This section reports calculated formation energy and mean nearest-neighbour distance for 8 crystals of two elements. All values come from SCAN calculations carried out in GPAW.

| crystal | structure | formation energy (eV/atom) | mean nearest-neighbour distance (Å) |
|---|---|---|---|
| SnC | zinc blende | 0.784 | 2.1821 |
| Si3Sn | P-4m2 | 0.141 | 2.4335 |
| SiGe | zinc blende | 0.030 | 2.4005 |
| GeSe | rock salt | -0.170 | 2.8014 |
| GaAs | wurtzite | -0.370 | 2.4534 |
| LuGa3 | Cu3Au type | -0.564 | 2.9280 |
| TaAs | I4_1md | -0.578 | 2.5916 |
| LiCl | CsCl type | -1.803 | 2.8250 |

In terms of formation energy, SnC (0.784 eV/atom) and LiCl (-1.803 eV/atom) mark the two ends of the range. Taken as a whole, the table suggests that a smaller mean nearest-neighbour distance usually accompanies a higher formation energy. One departure from the trend involves Si3Sn and SiGe. The formation energy is 0.141 eV/atom for Si3Sn and 0.030 eV/atom for SiGe, whereas the mean nearest-neighbour distance is 2.4335 Å and 2.4005 Å respectively, so the mean nearest-neighbour distance of Si3Sn is larger despite its higher formation energy.